The elastic constant C44 and Young's modulus of 9 crystals that contain carbon are collected here. Each value is the result of a calculation with MACE-MPA-0 in MACE 0.3.16.

| crystal | structure | C44 (GPa) | Young's modulus (GPa) |
|---|---|---|---|
| Hf4C3N | Pm-3m | 207.95 | 524 |
| Ti2NbCN2 | P-3m1 | 204.82 | 433 |
| Ta3CrC2 | P6_3/mmc | 100.18 | 257 |
| Ta3Nb4WC4 | P3m1 | 88.63 | 295 |
| Y2SeC | R-3m | 71.97 | 166 |
| HfMoCN | P-6 | 69.24 | 165 |
| Ti3SnC | Pm-3m | 66.52 | 179 |
| HfC | zinc blende | 64.49 | 130 |
| Ge3Pb2C | P3m1 | 5.99 | 33 |

At one end of the elastic constant C44 column stands Hf4C3N with 207.95 GPa. At the other end stands Ge3Pb2C with 5.99 GPa. There is a broad trend in the table. A higher elastic constant C44 tends to go with a higher Young's modulus, though not in every case.

Ta3CrC2 and Ta3Nb4WC4 go against this. Although Ta3CrC2 has the higher elastic constant C44 of the two (100.18 GPa and 88.63 GPa), its Young's modulus of 257 GPa is lower than the 295 GPa of Ta3Nb4WC4. Splitting the table helps here. The 3 crystals that contain nitrogen have a mean elastic constant C44 of 160.67 GPa, the others one of 66.30 GPa.